Computed degree of spin polarisation near the Fermi level, volume per atom and net spin moment per atom for a set of crystals that contain fluorine

For 11 crystals that contain fluorine, the degree of spin polarisation near the Fermi level, volume per atom and net spin moment per atom were calculated with PBEsol in the unnamed code. The results follow. The mean atomic mass follows directly from each formula and is not a calculated quantity.

| crystal | structure | degree of spin polarisation (%) | volume per atom (Å³) | mean atomic mass (u) | net moment per atom (μB) |
|---|---|---|---|---|---|
| HfVN2F2 | Pm | 99.9 | 12.2 | 49.2 | 0.167 |
| CuMoF6 | R-3 | 100.0 | 13.2 | 34.2 | 0.125 |
| K2MnCoF6 | P4/mmm | 72.4 | 13.7 | 30.6 | 0.770 |
| TiCoF6 | Fm-3m | 100.0 | 14.3 | 27.6 | 0.375 |
| K2RhF6 | P-3m1 | 97.7 | 14.6 | 32.8 | 0.111 |
| K2IrF6 | P-3m1 | 97.8 | 14.8 | 42.7 | 0.111 |
| CoSnF6 | Fm-3m | 100.0 | 15.8 | 36.5 | 0.375 |
| HfCoF6 | Fm-3m | 100.0 | 16.1 | 43.9 | 0.375 |
| ZrCoF6 | Fm-3m | 100.0 | 16.1 | 33.0 | 0.375 |
| In2FeF4 | I4/mmm | 97.1 | 16.4 | 51.6 | 0.572 |
| Rb3CeF6 | Fm-3m | 90.7 | 23.4 | 51.1 | 0.094 |

The data give no clear trend of mean atomic mass with net spin moment per atom. The 5 crystals that contain cobalt have a mean net spin moment per atom of 0.454 μB, against 0.197 μB for the others. No crystal in the table exceeds the net spin moment per atom of K2MnCoF6, which is 0.770 μB. None falls below that of Rb3CeF6, which is 0.094 μB.